The following values of shortest interatomic distance and band gap for 6 crystals that contain magnesium are calculated, not measured. The calculations used LDA as implemented in the unnamed plane-wave code.

| crystal | shortest distance (Å) | band gap (eV) |
|---|---|---|
| MgO (rock salt) | 2.080 | 5.03 |
| MgS (rock salt) | 2.565 | 2.65 |
| MgTe (zinc blende) | 2.757 | 2.38 |
| MgSe (rock salt) | 2.696 | 1.72 |
| Mg2Ge (antifluorite) | 2.722 | 0.10 |
| Mg2Sn (Fm-3m) | 2.885 | 0.00 |

MgO has the largest band gap in the table, at 5.03 eV, while Mg2Sn has the smallest, at 0.00 eV. The shortest interatomic distance and the band gap tend to move in opposite directions across the table. MgTe does not follow this pattern: its band gap is larger than that of MgSe (2.38 eV against 1.72 eV), yet its shortest interatomic distance is larger (2.757 Å against 2.696 Å).